Results for films that contain silver: mean nearest-neighbour distance and work function

The mean nearest-neighbour distance and work function in this table rest on calculations with PBEsol in VASP 6.6.1 and cover 8 films that contain silver.

```
crystal          crystal structure                     film  mean nearest-neighbour distance (Å)  work function (eV)
Ag3O4(010)                  P2_1/c                    9.2 Å                                2.000                 6.1
AgP2(001)                   P2_1/c                    3.6 Å                                2.234                 5.1
AgPd2Sn(100)                     –   7 Å, Pd at the surface                                2.764                 4.6
Ag3CO3(010)                      –    9 Å, C at the surface                                1.780                 4.5
CuAg(11-20)                   P3m1                    5.5 Å                                2.509                 4.4
MgAg2(001)                       –  10 Å, Ag at the surface                                2.823                 4.2
MgAg(110)                CsCl type                    9.3 Å                                2.818                 4.0
LaMg2Ag4Pb(110)                  –  10 Å, Pb at the surface                                2.956                 3.8
```

No crystal here exceeds LaMg2Ag4Pb(110) in mean nearest-neighbour distance (2.956 Å), and none falls below Ag3CO3(010) (1.780 Å). The mean nearest-neighbour distance and the work function mostly run in opposite directions: a larger mean nearest-neighbour distance usually comes with a smaller work function. Compared with Ag3CO3(010), AgP2(001) has a larger mean nearest-neighbour distance (2.234 Å against 1.780 Å) and still a work function that is larger (5.1 eV against 4.5 eV).